Density of states near the Fermi level and Fermi velocity of crystals of space group R-3m

The table lists density of states near the Fermi level and Fermi velocity for 7 crystals of space group R-3m, calculated with PW91 in Quantum ESPRESSO. Geometries come from an earlier relaxation with PBE.

```
crystal  DOS within 0.2 eV of the Fermi level (states/eV per atom)  mean Fermi velocity (×10⁵ m/s)
TiPtN2                                                        0.62                            3.82
SnPb                                                          0.54                           12.62
Zr2CN                                                         0.26                            7.97
YTaS2                                                         0.85                            3.89
TaBiS2                                                        0.65                            4.28
Hf2CN                                                         0.23                            8.91
Ti2CN                                                         0.34                            5.87
```

The highest density of states near the Fermi level belongs to YTaS2 (0.85 states/eV per atom), the lowest density of states near the Fermi level to Hf2CN (0.23 states/eV per atom). Crystals with a higher density of states near the Fermi level mostly have a lower Fermi velocity, with some exceptions. Compare SnPb and Zr2CN. SnPb has a higher density of states near the Fermi level (0.54 states/eV per atom vs 0.26 states/eV per atom), but its Fermi velocity is higher: 12.62 ×10⁵ m/s vs 7.97 ×10⁵ m/s. For the 3 crystals that contain carbon, mean density of states near the Fermi level is 0.28 states/eV per atom. For all others it is 0.67 states/eV per atom. Ti2CN 0.34 states/eV per atom, Zr2CN 0.26 states/eV per atom, Hf2CN 0.23 states/eV per atom: going down the group, density of states near the Fermi level decreases each time.